### Crystals of space group Imma: density, formation energy and mean nearest-neighbour distance

The table lists 6 crystals of space group Imma. For each one it gives the density, formation energy and mean nearest-neighbour distance. All values were calculated with PBE+D3 in CP2K.

```
crystal  density (g/cm³)  formation energy (eV/atom)  mean nearest-neighbour distance (Å)
NaBiSe2              6.1                       −0.71                                 2.96
Ag2IBr               6.7                       −0.45                                 2.91
LaZn2                6.9                       −0.33                                 2.78
CaZn2                4.6                       −0.27                                 2.76
RbNa3F4              2.9                       −2.65                                 2.44
AlGaH6               1.8                        0.13                                 1.73
```

Compare the mean nearest-neighbour distance and density columns. Mostly, where the mean nearest-neighbour distance is larger, the density is higher too. Take NaBiSe2 and LaZn2. The mean nearest-neighbour distance of NaBiSe2 is larger (2.96 Å vs. 2.78 Å), but its density is lower (6.1 g/cm³ vs. 6.9 g/cm³). This goes against the trend.

Compare LaZn2 and CaZn2. The mean nearest-neighbour distance is nearly equal (2.78 Å and 2.76 Å). The density, however, is 6.9 g/cm³ and 4.6 g/cm³. Of all crystals in the table, LaZn2 has the highest density (6.9 g/cm³). AlGaH6 has the lowest density (1.8 g/cm³).